**Calculated band gaps for crystals of three elements**

The table below lists the band gaps of 13 crystals of three elements, calculated with r2SCANh in VASP. Structural relaxation had been done separately, with PBEsol. The mean atomic mass was not a result of the calculations. It followed from the chemical formula.

| crystal | structure | mean atomic mass (u) | band gap (eV) |
|---|---|---|---|
| Si2CO6 | C222 | 18 | 7.536 |
| Si2N2O | Cmc2_1 | 20 | 6.360 |
| AlPO4 | P3_121 | 20 | 7.269 |
| Al2InN3 | P3m1 | 35 | 2.272 |
| AgHF2 | R-3m | 37 | 2.922 |
| ScInN2 | P-6m2 | 47 | 1.294 |
| Cd2GeO4 | I-42d | 52 | 2.428 |
| KLiTe | P4/nmm | 58 | 3.733 |
| BeCd2Se3 | P3m1 | 78 | 2.090 |
| TiCoBi | half-Heusler | 105 | 1.410 |
| HfNiSn | half-Heusler | 119 | 0.809 |
| Au4NF | P-43m | 137 | 0.634 |
| TiPtPb | half-Heusler | 150 | 1.322 |

As a rule, where the band gap was larger, the mean atomic mass was lower. The trend did not hold for KLiTe compared with Al2InN3. Although KLiTe had the larger band gap (3.733 eV versus 2.272 eV), its mean atomic mass (58 u) was higher than that of Al2InN3 (35 u). The 4 crystals that contain oxygen had a mean band gap of 5.898 eV, the others one of 1.832 eV. The upper end of the band gap range was 7.536 eV, for Si2CO6. The lower end was 0.634 eV, for Au4NF.